# Crystals of two elements: longitudinal speed of sound and maximum atomic spin moment

For 6 crystals of two elements, we calculated the longitudinal speed of sound and maximum atomic spin moment with r2SCAN+rVV10 as implemented in the unnamed plane-wave code.

| crystal | structure | longitudinal speed of sound (km/s) | max. spin moment of an atom (μB) |
|---|---|---|---|
| FeCo | CsCl type | 6.5 | 3.078 |
| TiCo | CsCl type | 6.5 | 1.385 |
| Co3W | Cu3Au type | 6.3 | 0.475 |
| FeCo3 | Cu3Au type | 5.9 | 2.903 |
| FeIr3 | Cu3Au type | 5.3 | 3.246 |
| VTe2 | Pa-3 | 4.3 | 2.687 |

The data give no clear sign that the maximum atomic spin moment depends on the longitudinal speed of sound.